**Log entry: elastic constant C13, Young's modulus, bulk modulus and elastic constant C44 of crystals that contain phosphorus**

This entry collects 13 crystals that contain phosphorus. For each one I list the elastic constant C13, Young's modulus, bulk modulus and elastic constant C44, calculated in MACE 0.3.16 at the MACE-MPA-0 level.

```
crystal,structure,C13 (GPa),Young's modulus (GPa),bulk modulus (GPa),C44 (GPa)
MgP2O6,P4_2/mnm,164.72,392.8,230,165.25
V6PN2,P-31m,171.09,169.0,201,73.67
Ga5SbP4,I-4,53.44,106.6,74,51.58
AlGaPN,P3m1,63.05,120.2,95,45.37
CaMgHf2P4,P4/mmm,35.60,146.0,95,43.71
Y2PTe2Se,P-3m1,55.90,70.5,64,38.62
Al3As2P,P3m1,53.88,97.8,88,33.06
Ga2In3As2P3,R3m,36.06,72.0,62,24.48
ZrZn4Bi2P2,P4/mmm,42.54,56.5,60,16.71
CsScPBr,R3m,14.99,39.5,32,15.05
Y2PCl3,P4/mmm,5.51,74.2,54,13.97
CdSnAsP,R3m,21.96,41.8,45,11.35
Mg2PbP2,P-4m2,43.04,36.3,61,5.12
```

Where the bulk modulus is higher, the elastic constant C13 is usually higher too. The rule is not strict. Compare CaMgHf2P4 and Y2PTe2Se. The bulk modulus of CaMgHf2P4 is higher (95 GPa against 64 GPa), and still its elastic constant C13 is lower (35.60 GPa against 55.90 GPa). The elastic constant C13 runs from 5.51 GPa for Y2PCl3 up to 171.09 GPa for V6PN2.